**Films that contain arsenic and their surface energy and band gap**

I ran 15 films that contain arsenic through VASP at the PBEsol level. The table gives their surface energy and band gap.

<table>
<tr><th>crystal</th><th>crystal structure</th><th>film</th><th>surface energy (J/m²)</th><th>band gap (eV)</th></tr>
<tr><td>TaAs2(001)</td><td>C2/m</td><td>20.2 Å</td><td>2.057</td><td>0.0</td></tr>
<tr><td>BSi2As(110)</td><td>I-42d</td><td>5.4 Å</td><td>1.588</td><td>0.0</td></tr>
<tr><td>SrRu2As2(100)</td><td>I4/mmm</td><td>4.2 Å</td><td>1.531</td><td>0.0</td></tr>
<tr><td>Fe2As(001)</td><td>P4/nmm</td><td>11.5 Å</td><td>1.050</td><td>0.0</td></tr>
<tr><td>Al3AsN2(11-20)</td><td>P3m1</td><td>4.9 Å</td><td>0.948</td><td>0.4</td></tr>
<tr><td>CaPd2As2(100)</td><td>I4/mmm</td><td>8.6 Å</td><td>0.923</td><td>0.0</td></tr>
<tr><td>GaAlAs2(11-20)</td><td>R3m</td><td>10.1 Å</td><td>0.758</td><td>0.7</td></tr>
<tr><td>AlGa4As5(11-20)</td><td>R3m</td><td>8.0 Å</td><td>0.704</td><td>0.9</td></tr>
<tr><td>AsP(11-20)</td><td>R3m</td><td>5.4 Å</td><td>0.644</td><td>0.3</td></tr>
<tr><td>CdSnAs2(11-20)</td><td>R-3m</td><td>7.9 Å</td><td>0.585</td><td>0.0</td></tr>
<tr><td>GaIn2As3(010)</td><td>Imm2</td><td>12.6 Å</td><td>0.573</td><td>0.5</td></tr>
<tr><td>AlIn4AsP4(11-20)</td><td>R3m</td><td>4.1 Å</td><td>0.552</td><td>1.8</td></tr>
<tr><td>AlGa2SbAs2(100)</td><td>Pmn2_1</td><td>4.1 Å</td><td>0.547</td><td>1.4</td></tr>
<tr><td>Sb4AsPS4(010)</td><td>Cm</td><td>7.9 Å</td><td>0.543</td><td>0.3</td></tr>
<tr><td>InAs(10-10)</td><td>wurtzite</td><td>7.4 Å</td><td>0.456</td><td>0.8</td></tr>
</table>

TaAs2(001) has the highest surface energy, at 2.057 J/m². InAs(10-10) has the lowest, at 0.456 J/m². If you sort by surface energy, the band gap mostly drops as you go. A higher surface energy tends to mean a smaller band gap.

Sb4AsPS4(010) and AlGa4As5(11-20) are a counterexample. With 0.704 J/m² against 0.543 J/m², AlGa4As5(11-20) has the higher surface energy. But its band gap is larger: 0.9 eV, against 0.3 eV for Sb4AsPS4(010). Al3AsN2(11-20) and CdSnAs2(11-20) are another exception. Al3AsN2(11-20) has the higher surface energy, 0.948 J/m² against 0.585 J/m². Still, its band gap is larger, 0.4 eV against 0.0 eV.